This table contains 8 films that contain titanium. Their band gap, electron affinity and ionisation energy were computed in CP2K with LDA. The crystal structures had been relaxed with PBE before these calculations were made.

| crystal | crystal structure | film | band gap (eV) | electron affinity (eV) | ionisation energy (eV) |
|---|---|---|---|---|---|
| TiGeO4(100) | Cmmm | 6.5 Å | 2.271 | 5.809 | 8.080 |
| TiO2(100) | C2/m | 5.9 Å | 3.150 | 5.029 | 8.179 |
| TiSiC2(10-10) | P6_3mc | 5.6 Å | 0.955 | 4.465 | 5.420 |
| TiSnPb2O6(010) | Amm2 | 4.0 Å | 1.302 | 4.201 | 5.503 |
| KLaTi2O6(100) | I-42m | 11.1 Å | 2.283 | 3.992 | 6.276 |
| ZrTiPb2O6(010) | Amm2 | 4.0 Å | 1.401 | 3.858 | 5.258 |
| TiZnO3(0001) | R-3 | 18.8 Å | 3.019 | 3.813 | 6.832 |
| ZrTiO4(001) | P2/c | 5.2 Å | 2.853 | 3.677 | 6.529 |

A tendency is seen for the ionisation energy to rise with the band gap: a larger band gap mostly goes with a higher ionisation energy. An exception is found in ZrTiO4(001) and TiGeO4(100): the band gap of ZrTiO4(001) is larger (2.853 eV against 2.271 eV), yet its ionisation energy is lower (6.529 eV against 8.080 eV).